# Work function and surface energy of films that contain aluminium

The following table collects the work function and surface energy for 9 films that contain aluminium. Every entry comes from a calculation with PBEsol in VASP.

```
crystal,crystal structure,film,work function (eV),surface energy (J/m²)
Y2Al3As2(001),C2/m,21.0 Å,3.67,0.68
BaAl4(100),I4/mmm,4.5 Å,3.49,0.93
Li2AlAg(110),F-43m,8.8 Å,3.96,0.97
Al3Ni(010),P2_1/m,7.2 Å,4.28,1.35
InAlN2(11-20),R-3m,6.2 Å,4.68,1.85
TiTaAl6(010),C2/m,5.7 Å,4.44,2.10
Al4Co3(010),Cm,5.4 Å,4.22,2.33
Al2RhOs(110),Heusler,16.9 Å,4.97,2.59
Sc2AlIn2N5(100),C2/m,13.7 Å,5.09,2.63
```

The largest work function in the table belongs to Sc2AlIn2N5(100) (5.09 eV). The smallest belongs to BaAl4(100) (3.49 eV). Now compare work function with surface energy. On the whole, the crystals with a larger work function are also the ones whose surface energy is higher. An exception appears with InAlN2(11-20) and Al4Co3(010). Although InAlN2(11-20) has the larger work function (4.68 eV against 4.22 eV), its surface energy of 1.85 J/m² is lower than the 2.33 J/m² of Al4Co3(010).